Crystals of space group Pm-3 compared by lattice parameter a, shear modulus and density

The table lists the lattice parameter a, shear modulus and density of 6 crystals of space group Pm-3, calculated with PET-OMAD-S in UPET.

| crystal | a (Å) | shear modulus (GPa) | density (g/cm³) |
|---|---|---|---|
| GaMo6P | 4.865 | 127.2 | 9.75 |
| GaMo6As | 4.909 | 123.8 | 10.11 |
| AuIrMo6 | 4.965 | 93.2 | 13.09 |
| GaMo6Sb | 4.986 | 124.3 | 10.27 |
| GaMo6Bi | 5.030 | 110.3 | 11.15 |
| TaW7 | 5.059 | 121.6 | 18.83 |

Crystals with a higher shear modulus mostly have a lower density. The trend fails for GaMo6Sb against GaMo6As. With the higher shear modulus (124.3 GPa against 123.8 GPa), GaMo6Sb has the higher density (10.27 g/cm³ against 10.11 g/cm³). At the extremes of shear modulus stand GaMo6P with 127.2 GPa and AuIrMo6 with 93.2 GPa.